Each of the 11 crystals of space group Pmmm in the table has been treated with PBEsol in the unnamed plane-wave code, and the density of states near the Fermi level, phonon-limited resistivity at 300 K and transverse speed of sound given there are the results of these calculations.

| crystal | DOS within 0.2 eV of the Fermi level (states/eV per atom) | resistivity from phonons at 300 K (μΩ cm) | transverse speed of sound (km/s) |
|---|---|---|---|
| ZrTa3C4 | 0.32 | 18.6 | 4.21 |
| Ag3Pt | 0.35 | 3.8 | 1.82 |
| TiTaAl2 | 0.63 | 18.1 | 3.12 |
| Ta2CoNi | 0.99 | 20.4 | 2.02 |
| ZrHf3N4 | 0.30 | 12.2 | 3.70 |
| Al4CoNi2Rh | 0.51 | 10.6 | 3.54 |
| Al4CoNi2Ir | 0.45 | 11.1 | 3.29 |
| CoNiW2 | 0.68 | 11.7 | 2.91 |
| HfTa3C4 | 0.32 | 18.6 | 4.00 |
| Al4CoNi2Cu | 0.48 | 10.5 | 3.50 |
| PtIrWMo | 0.60 | 12.8 | 3.22 |

The highest transverse speed of sound in the table, 4.21 km/s, belongs to ZrTa3C4, whereas Ag3Pt has the lowest, 1.82 km/s. A higher density of states near the Fermi level generally goes along with a lower transverse speed of sound in this table. A comparison of PtIrWMo with Ag3Pt runs the other way. With 0.60 states/eV per atom against 0.35 states/eV per atom, the density of states near the Fermi level of PtIrWMo is higher, while its transverse speed of sound, 3.22 km/s against 1.82 km/s, is higher.